## Results for crystals that contain indium: formation energy, minimum optical phonon frequency and mean nearest-neighbour distance

The table lists the formation energy, minimum optical phonon frequency and mean nearest-neighbour distance of 9 crystals that contain indium, calculated with PET-OMat-S+D3(BJ) in UPET.

```
crystal      structure  formation energy (eV/atom)  min. optical phonon at Γ (cm⁻¹)  mean nearest-neighbour distance (Å)
In2TeSe           P3m1                       -0.37                            19.62                                 2.76
AlGa4In2Sb7       Imm2                       -0.06                            30.43                                 2.70
AlIn3Sb2P2        Amm2                       -0.10                            34.34                                 2.56
AlGaIn2Sb4       P-4m2                       -0.04                            35.31                                 2.72
AlGa2In2P5         R3m                       -0.32                            40.70                                 2.40
Y2InN3            Immm                       -1.25                           107.88                                 2.39
Sc2GaIn2N5          Cm                       -0.78                           117.91                                 2.21
Y2Sc2InN5         C2/m                       -1.57                           119.71                                 2.29
ScInN2          P4/mmm                       -0.94                           157.93                                 2.28
```

ScInN2 shows the highest minimum optical phonon frequency of the set, 157.93 cm⁻¹, and In2TeSe the lowest, 19.62 cm⁻¹. The minimum optical phonon frequency and the mean nearest-neighbour distance broadly move in opposite directions across the table.

AlGaIn2Sb4 and AlGa4In2Sb7 depart from this. AlGaIn2Sb4 has the higher minimum optical phonon frequency (35.31 cm⁻¹ against 30.43 cm⁻¹), yet its mean nearest-neighbour distance is larger (2.72 Å against 2.70 Å). Averaged over the 4 crystals that contain nitrogen, the minimum optical phonon frequency is 125.86 cm⁻¹. The remaining crystals average 32.08 cm⁻¹.